**Calculated ionisation energy, minimum direct gap and electron affinity of single layers**

The table below lists the ionisation energy, minimum direct gap and electron affinity of 12 single layers. All values were calculated with HSE06@PBE in GPAW. We took the structures as relaxed with rev-vdW-DF2 and did not relax them again.

| crystal | ionisation energy (eV) | minimum direct gap (eV) | electron affinity (eV) |
|---|---|---|---|
| TlGeF3 | 7.12 | 5.51 | 1.625 |
| GaSBr | 6.96 | 2.39 | 4.690 |
| BN | 6.64 | 6.14 | 0.985 |
| TlF | 6.58 | 4.62 | 2.018 |
| TlAuI4 | 6.45 | 1.37 | 5.082 |
| ZrSe2 | 6.01 | 2.17 | 4.702 |
| InBr | 5.50 | 3.23 | 2.292 |
| BP | 5.36 | 1.38 | 3.982 |
| SnPb2O3 | 5.15 | 3.22 | 1.925 |
| BAs | 5.12 | 1.19 | 3.931 |
| Si3H | 4.96 | 2.11 | 3.447 |
| SnSb2Te4 | 4.91 | 0.94 | 4.077 |

TlGeF3 has the highest ionisation energy in the table (7.12 eV), and SnSb2Te4 the lowest (4.91 eV). The ionisation energy and the minimum direct gap tend to go together in this table: a higher ionisation energy usually comes with a larger minimum direct gap. TlAuI4 and SnPb2O3 go against this trend. TlAuI4 has the higher ionisation energy of the two (6.45 eV against 5.15 eV), yet its minimum direct gap (1.37 eV) is smaller than that of SnPb2O3 (3.22 eV). Averaged over the 3 crystals that contain thallium, the ionisation energy is 6.72 eV. For the remaining crystals the mean is 5.62 eV.